This table holds calculated longitudinal speed of sound and mean nearest-neighbour distance for 18 crystals that contain mercury. I ran the calculations in SevenNet 0.13.0 at the SevenNet-0 level.

```
crystal                    longitudinal speed of sound (km/s)  mean nearest-neighbour distance (Å)
Be7HgTe2S6 (P3m1)                                        4.91                                 2.15
TaHgO3 (cubic perovskite)                                4.85                                 2.18
Li4HgGeO4 (C2/m)                                         4.70                                 1.94
Mg7HgTe2S6 (P3m1)                                        4.54                                 2.51
ZnCd2HgS4 (P1)                                           3.84                                 2.47
Zn2Hg2SeS3 (P3m1)                                        3.48                                 2.45
Cd3HgSe2S2 (P3m1)                                        3.40                                 2.62
Cd2HgS3 (Imm2)                                           3.39                                 2.58
ZnHg2S3 (P3m1)                                           3.37                                 2.47
MnCu4HgGe2Te8 (Amm2)                                     3.29                                 2.62
Cu2HgSiTe3S (Cm)                                         3.07                                 2.43
Ag2HgGeSe4 (I-42m)                                       3.06                                 2.53
FeHgPt2 (P4/mmm)                                         3.00                                 2.68
HgSbSe2 (R-3m)                                           2.88                                 2.95
Hg2SeS (P-4m2)                                           2.79                                 2.64
HgSe (zinc blende)                                       2.68                                 2.72
Ag2HgSiTeSe2O (Cm)                                       2.55                                 2.23
NaLiHg (P-6m2)                                           2.01                                 3.05
```

Where the mean nearest-neighbour distance is larger, the longitudinal speed of sound tends to be lower. One deviation concerns Cd3HgSe2S2 and Ag2HgSiTeSe2O: with 2.62 Å against 2.23 Å, Cd3HgSe2S2 has the larger mean nearest-neighbour distance, yet its longitudinal speed of sound, 3.40 km/s, is higher than the 2.55 km/s of Ag2HgSiTeSe2O. With a mean nearest-neighbour distance of 2.51 Å for Mg7HgTe2S6 and 2.47 Å for ZnHg2S3, the two are close in mean nearest-neighbour distance. Their longitudinal speed of sound, however, is 4.54 km/s and 3.37 km/s. Not all of the crystals here are known to be makeable, and calculations of this kind do not decide it. Some exist only on paper.